# Crystals of space group I4/mmm that contain selenium and their mean nearest-neighbour distance, density and formation energy

The mean nearest-neighbour distance, density and formation energy of 10 crystals of space group I4/mmm that contain selenium were calculated with r2SCAN in VASP, and the results are collected in the following table. Unlike the other columns, the mean atomic mass is determined by the formula alone and was not calculated.

<table>
<tr><th>crystal</th><th>mean atomic mass (u)</th><th>mean nearest-neighbour distance (Å)</th><th>density (g/cm³)</th><th>formation energy (eV/atom)</th></tr>
<tr><td>P2SeO2</td><td>35</td><td>2.1945</td><td>4.54</td><td>-0.1677</td></tr>
<tr><td>As2SeO2</td><td>52</td><td>2.2901</td><td>6.08</td><td>-0.4544</td></tr>
<tr><td>Sb2SeO2</td><td>71</td><td>2.4348</td><td>6.98</td><td>-0.9299</td></tr>
<tr><td>Li6SeS2</td><td>21</td><td>2.4894</td><td>2.12</td><td>-1.5090</td></tr>
<tr><td>Bi2SeO2</td><td>106</td><td>2.5164</td><td>9.41</td><td>-1.0692</td></tr>
<tr><td>Ag2Se</td><td>98</td><td>2.7675</td><td>7.50</td><td>-0.0900</td></tr>
<tr><td>GeSn3Se4</td><td>93</td><td>2.9053</td><td>5.94</td><td>-0.3171</td></tr>
<tr><td>SnPb2SeS2</td><td>113</td><td>2.9663</td><td>6.97</td><td>-0.5810</td></tr>
<tr><td>Ag2Sb2Te3Se</td><td>115</td><td>2.9737</td><td>7.09</td><td>-0.0632</td></tr>
<tr><td>Eu2HgTe2Se</td><td>140</td><td>3.0640</td><td>7.26</td><td>-1.3478</td></tr>
</table>

Mean atomic mass and formation energy do not appear to be related in any clear way here. The formation energy ranges from -1.5090 eV/atom for Li6SeS2 to -0.0632 eV/atom for Ag2Sb2Te3Se.